**Point defects in crystals that contain sulfur: maximum shift of a host atom, gap between filled and empty levels and outward shift of the neighbours**

The following table gives maximum shift of a host atom, gap between filled and empty levels and outward shift of the neighbours for 7 point defects in crystals that contain sulfur, as calculated by the unnamed code at the PBE level.

```
crystal      crystal structure                                                                        defect  max. shift of a host atom (Å)  gap between filled and empty levels (eV)  mean outward shift of neighbours (Å)
GeSnS4                       –                                           Sn vacancy, sheet, cell of 23 atoms                            1.0                                     1.230                                 -0.74
Zn3CdSeS3                   Cm  Zn-on-Cd antisite, +1.6% biaxial strain in the (001) plane, cell of 32 atoms                            0.2                                     1.413                                 -0.14
Rb4Ni3Pd3S8                 C2                             Ni-on-Pd antisite (site 3 of 3), cell of 36 atoms                            0.1                                     0.957                                 -0.14
ZrSnSe2S2                    –                                     S-on-Se antisite, sheet, cell of 36 atoms                            0.2                                     0.086                                 -0.03
BaHfS3        cubic perovskite                                                  Hf vacancy, cell of 39 atoms                            0.3                                     0.000                                  0.02
GeS                          –                                           Ge vacancy, sheet, cell of 31 atoms                            0.4                                     0.315                                  0.05
BeS                zinc blende                                                  Be vacancy, cell of 53 atoms                            0.1                                     0.000                                  0.08
```

In most cases, the larger the outward shift of the neighbours, the smaller the gap between filled and empty levels. One exception: outward shift of the neighbours is -0.14 Å for the Zn-on-Cd antisite in Zn3CdSeS3 and -0.74 Å for the Sn vacancy in GeSnS4, while gap between filled and empty levels is 1.413 eV for the Zn-on-Cd antisite in Zn3CdSeS3 and 1.230 eV for the Sn vacancy in GeSnS4, so the gap between filled and empty levels of the Zn-on-Cd antisite in Zn3CdSeS3 is larger despite its larger outward shift of the neighbours.